The values in the table were obtained from r2SCAN calculations in GPAW 26.7.0 and cover the formation energy and mean nearest-neighbour distance of 9 crystals of space group Cm.

| crystal | formation energy (eV/atom) | mean nearest-neighbour distance (Å) |
|---|---|---|
| Si3GeSn3 | 0.1110 | 2.481 |
| TaNb2P3 | -1.0797 | 2.540 |
| Zn5SeS4 | -0.9729 | 2.337 |
| Ti5Se3S | -1.2418 | 2.535 |
| Sn2Sb2Se5 | -0.2978 | 2.731 |
| Mg2ZnCdTe4 | -0.8024 | 2.726 |
| SiSn | 0.1258 | 2.493 |
| In2AsP | -0.3871 | 2.576 |
| Al3Ga5As8 | -0.5217 | 2.456 |

The values did not reveal any clear link between the mean nearest-neighbour distance and the formation energy.